Mean nearest-neighbour distances across crystals of space group P4/mmm

Using SIESTA 5.4.2 at the PBEsol+U level, we have calculated the mean nearest-neighbour distances of 8 crystals of space group P4/mmm, and the table below sets them side by side. Only the mean atomic mass stands apart from the calculated values, because it is determined by the formula.

| crystal | mean atomic mass (u) | mean nearest-neighbour distance (Å) |
|---|---|---|
| BaTiSO2 | 49.9 | 2.2907 |
| Ba2HfTiO6 | 59.7 | 2.1810 |
| CaTi2PbO6 | 43.9 | 2.1137 |
| CaTi2SnO6 | 35.1 | 2.0999 |
| LaTi2AgO6 | 43.9 | 2.0923 |
| Ba2TiSnO6 | 53.7 | 2.1763 |
| BaSrTi2O6 | 41.7 | 2.1429 |
| BaCaTi2O6 | 36.9 | 2.1111 |

We can see a general tendency here: where the mean nearest-neighbour distance is larger, the mean atomic mass is mostly higher as well. The tendency does not hold for BaCaTi2O6 and LaTi2AgO6. With a larger mean nearest-neighbour distance (2.1111 Å against 2.0923 Å), BaCaTi2O6 still has a lower mean atomic mass (36.9 u against 43.9 u). Of the crystals in the table, BaTiSO2 has the largest mean nearest-neighbour distance, 2.2907 Å, and LaTi2AgO6 the smallest, 2.0923 Å.